# Electron affinity, band gap, ionisation energy and in-plane Young's modulus for a set of sheets that contain gallium

The table lists the electron affinity, band gap, ionisation energy and in-plane Young's modulus of 8 sheets that contain gallium. All values were calculated with PBEsol in the unnamed plane-wave code.

| crystal | electron affinity (eV) | band gap (eV) | ionisation energy (eV) | in-plane Young's modulus (N/m) |
|---|---|---|---|---|
| GaSe | 3.75 | 2.099 | 5.8 | 71.83 |
| ZnGa2S4 | 4.03 | 1.190 | 5.2 | 117.40 |
| Li3AlGa2S6 | 4.27 | 2.728 | 7.0 | 40.90 |
| ZnGa2Se4 | 4.31 | 0.456 | 4.8 | 98.75 |
| Li3Ga2InS6 | 4.49 | 2.429 | 6.9 | 36.92 |
| Li3ScGa2S6 | 4.54 | 2.397 | 6.9 | 18.77 |
| ZnGa2O4 | 4.97 | 0.603 | 5.6 | 182.07 |
| Li3Ga2FeS6 | 6.08 | 0.202 | 6.3 | 36.76 |

The in-plane Young's modulus ranges from 18.77 N/m for Li3ScGa2S6 to 182.07 N/m for ZnGa2O4. The table shows an inverse link. A higher in-plane Young's modulus mostly comes with a lower ionisation energy. Li3AlGa2S6 and Li3Ga2FeS6 go against this tendency. The in-plane Young's modulus of Li3AlGa2S6 is higher, 40.90 N/m against 36.76 N/m. Yet its ionisation energy is higher, 7.0 eV against 6.3 eV. Likewise, ZnGa2O4 has a higher in-plane Young's modulus than ZnGa2Se4 (182.07 N/m and 98.75 N/m). Its ionisation energy does not follow. It is higher, with 5.6 eV for ZnGa2O4 and 4.8 eV for ZnGa2Se4. Among the crystals, 3 contain zinc. Their mean in-plane Young's modulus is 132.74 N/m, against 41.04 N/m for the rest.